**Calculated band gap and net spin moment per atom of crystals that contain oxygen**

Calculations with r2SCAN, run in VASP, supply the band gap and net spin moment per atom of the 9 crystals that contain oxygen in the table.

\begin{tabular}{lrr}
\hline
crystal & band gap (eV) & net moment per atom (μB) \\
\hline
FeWO4 (P2/c) & 0.0 & 0.7 \\
FeO (I4/mmm) & 0.0 & 0.0 \\
BaWMoO6 (P312) & 0.0 & 0.2 \\
TiNbO4 (Pca2\_1) & 0.0 & 0.2 \\
SrRu2PbO6 (I-42m) & 0.0 & 0.4 \\
NbVO4 (I4\_1md) & 0.3 & 0.3 \\
RuSi3O8 (Immm) & 0.6 & 0.2 \\
TaFeO4 (P2/c) & 1.4 & 0.8 \\
La2TiNiO6 (Fm-3m) & 2.0 & 0.2 \\
\hline
\end{tabular}

We find no clear connection between the net spin moment per atom and the band gap among these crystals. Of all entries, TaFeO4 shows the largest net spin moment per atom (0.8 μB), while FeO shows the smallest (0.0 μB). Averaged over the 3 crystals that contain iron, the net spin moment per atom comes to 0.5 μB, compared with 0.2 μB for the rest.